**Computed elastic constant C13, Young's modulus and density for a set of crystals of space group P3m1**

For 18 crystals of space group P3m1, the elastic constant C13, Young's modulus and density were calculated with SevenNet-l3i5 using SevenNet, and the results are collected in the table below. The mean atomic mass in the table is not a calculated result but follows directly from the chemical formula.

| crystal | C13 (GPa) | Young's modulus (GPa) | mean atomic mass (u) | density (g/cm³) |
|---|---|---|---|---|
| TaVMoC3 | 244 | 299.61 | 61 | 9.79 |
| Zr3WMo2N6 | 204 | 263.50 | 61 | 8.96 |
| NbVC | 172 | 187.92 | 52 | 6.76 |
| ZrWC | 160 | 195.48 | 96 | 10.89 |
| TiAlCo8W2 | 159 | 162.94 | 76 | 10.50 |
| Ti3V3Si2C4 | 145 | 238.81 | 33 | 4.92 |
| HfSi7C8 | 91 | 220.26 | 29 | 4.38 |
| CdSnN2 | 77 | 95.10 | 65 | 6.54 |
| AlCo2Ag2P | 73 | 73.14 | 65 | 7.38 |
| Al5GaAs5P | 73 | 59.10 | 51 | 4.59 |
| CuAgSn3 | 50 | 22.32 | 106 | 7.47 |
| Si3GeSn2 | 39 | 71.56 | 66 | 4.29 |
| Cu2BrCl | 37 | 27.85 | 61 | 4.71 |
| Al2InP3 | 35 | 93.58 | 44 | 3.22 |
| GaInP2 | 34 | 86.95 | 62 | 4.32 |
| YAgSe2 | 33 | 25.49 | 89 | 5.11 |
| GaInBiAs | 30 | 32.42 | 117 | 6.08 |
| AlGa2Sb3 | 18 | 43.03 | 89 | 4.94 |

The elastic constant C13 and the Young's modulus broadly move together: crystals with a higher elastic constant C13 mostly show a higher Young's modulus. Compare Al5GaAs5P with Al2InP3: the former has the higher elastic constant C13, at 73 GPa against 35 GPa, but its Young's modulus of 59.10 GPa is lower than the 93.58 GPa of Al2InP3. CuAgSn3 and GaInP2 provide a further counter-example. The elastic constant C13 is higher for CuAgSn3 than for GaInP2, at 50 GPa and 34 GPa respectively, whereas the Young's modulus of CuAgSn3 (22.32 GPa) is lower than that of GaInP2 (86.95 GPa). For the 3 entries that contain vanadium, the mean elastic constant C13 comes to 187 GPa. For all other entries it is 74 GPa. At 244 GPa, the elastic constant C13 of TaVMoC3 is the highest in the set. At the other end, AlGa2Sb3 has an elastic constant C13 of 18 GPa.